## Computed lattice parameter a and density for a set of crystals with the wurtzite structure

This section reports the lattice parameter a and density of 8 crystals with the wurtzite structure. The values were calculated with VASP 6.6.1, using RPBE. The mean atomic mass listed for each crystal is fixed by its formula rather than computed.

| crystal | mean atomic mass (u) | a (Å) | density (g/cm³) |
|---|---|---|---|
| MgO | 20 | 3.338 | 2.677 |
| BeO | 13 | 2.735 | 2.887 |
| SiC | 20 | 3.105 | 3.130 |
| GaAs | 72 | 4.093 | 4.912 |
| GaSb | 96 | 4.431 | 5.124 |
| InSb | 118 | 4.738 | 5.186 |
| GaN | 42 | 3.243 | 5.778 |
| NbN | 53 | 3.204 | 6.619 |

When the crystals are compared in pairs, the one with the higher mean atomic mass usually also has the larger lattice parameter a. This does not hold for NbN compared with MgO. With a higher mean atomic mass, 53 u versus 20 u, NbN nonetheless has a smaller lattice parameter a, 3.204 Å versus 3.338 Å. Of the crystals listed, InSb has the largest lattice parameter a, 4.738 Å, and BeO has the smallest lattice parameter a, 2.735 Å.